# Computed change in volume per atom and distance to the site's neighbours for carbon-doped crystals that contain nitrogen

This table lists 11 carbon-doped crystals that contain nitrogen. For each one it gives the change in volume per atom and distance to the site's neighbours. All values were calculated with PET-OMat-S in UPET 0.3.1.

| crystal | crystal structure | defect | change in volume (%) | mean distance to neighbours (Å) |
|---|---|---|---|---|
| V3Ga3N8 | Pm | C-doped, cell of 28 atoms | 0.46 | 1.9160 |
| AlN | zinc blende | C-doped, cell of 32 atoms | 1.32 | 1.9369 |
| Al3Ga3PN5 | P3m1 | C-doped, cell of 36 atoms | 0.61 | 1.9483 |
| Al5GaP3N3 | Cm | C-doped, cell of 36 atoms | 0.35 | 1.9844 |
| Sn3N4 | P6_3/m | C-doped, cell of 28 atoms | 1.23 | 2.1170 |
| TaNO | P2_1/c | C-doped, cell of 24 atoms | 0.63 | 2.1197 |
| CrMo7N8 | Cm | C-doped, cell of 32 atoms | 0.32 | 2.1497 |
| ZrWN2 | P-6m2 | C-doped, cell of 32 atoms | 0.32 | 2.1623 |
| MoN | P6_3mc | C-doped, cell of 32 atoms | 0.22 | 2.1726 |
| HfTiN2 | P4/mmm | C-doped, +2% biaxial strain in the (001) plane, cell of 32 atoms | 0.18 | 2.1952 |
| TaWN2 | Pmm2 | C-doped, cell of 32 atoms | 0.10 | 2.2121 |

Which crystal has the largest change in volume per atom? That's C-doped AlN, at 1.32 %. The smallest belongs to C-doped TaWN2, at 0.10 %. Now compare the distance to the site's neighbours with the change in volume per atom. A larger distance to the site's neighbours mostly comes with a smaller change in volume per atom.

Here's an exception. The distance to the site's neighbours of C-doped Sn3N4, 2.1170 Å, is larger than the 1.9160 Å of C-doped V3Ga3N8. Even so, the change in volume per atom of C-doped Sn3N4 is larger: 1.23 %, where C-doped V3Ga3N8 has 0.46 %. Here's a pair worth a look. Distance to the site's neighbours: 1.9369 Å for C-doped AlN, 1.9483 Å for C-doped Al3Ga3PN5. Close. Change in volume per atom: 1.32 % and 0.61 %. Not close.